Each of the 17 point defects in crystals that contain selenium below is given with its distance to the site's neighbours and maximum gap near the Fermi level. These were calculated with PBEsol in VASP 6.6.1.

| crystal | crystal structure | defect | mean distance to neighbours (Å) | max. gap near the Fermi level (eV) |
|---|---|---|---|---|
| NaScSe2O6 | Pnma | Y-doped, cell of 40 atoms | 2.230 | 3.81 |
| SnSe2O6 | Pa-3 | Al-doped, cell of 36 atoms | 1.895 | 3.26 |
| Mg5SeS4 | I-4m2 | 12.5% P | 2.525 | 2.31 |
| LaCuSeO | P4/nmm | 25% Sr | 2.437 | 1.66 |
| Cs2SiSe4 | C2/m | Ga-doped, cell of 28 atoms | 2.413 | 1.57 |
| Mg4Te2SeS | Amm2 | N-doped, cell of 32 atoms | 2.033 | 1.41 |
| Zn3CdSeS3 | P3m1 | Al-doped, +3% biaxial strain in the (0001) plane, cell of 32 atoms | 2.343 | 1.21 |
| Al3CuAs2Se2 | P-4m2 | Sb-doped, cell of 32 atoms | 2.593 | 0.76 |
| BiSbSe3 | – | I-doped, sheet, cell of 35 atoms | 3.188 | 0.57 |
| ZnCdSeS | P3m1 | Cu-doped, cell of 36 atoms | 2.357 | 0.55 |
| ZnCd2Te2Se | Imm2 | Cu-doped, cell of 30 atoms | 2.504 | 0.53 |
| Cd4TeSeS2 | I-42m | I-doped, cell of 32 atoms | 2.982 | 0.51 |
| ZrSe2 | Pca2_1 | Hf-doped, cell of 24 atoms | 2.716 | 0.48 |
| Cd3Te2Se | I-4m2 | 20% Cl | 2.821 | 0.47 |
| CdPbSeS | R3m | Zn-doped, cell of 28 atoms | 2.656 | 0.42 |
| Na4Ag4Te2SeS | I4mm | Zn-doped, cell of 24 atoms | 3.004 | 0.28 |
| Zn2Cd2SeS3 | Pm | 16.7% Sb | 2.600 | 0.24 |

Most pairs of crystals follow one pattern. The one with the larger maximum gap near the Fermi level has the smaller distance to the site's neighbours. I-doped BiSbSe3 and Zn2Cd2SeS3 with 16.7% Sb go against this. The maximum gap near the Fermi level of I-doped BiSbSe3 is larger, 0.57 eV against 0.24 eV. Yet its distance to the site's neighbours is larger, 3.188 Å against 2.600 Å. The table can be split by whether the crystals contain oxygen. The 3 that do have a mean distance to the site's neighbours of 2.187 Å. The others have a mean of 2.624 Å.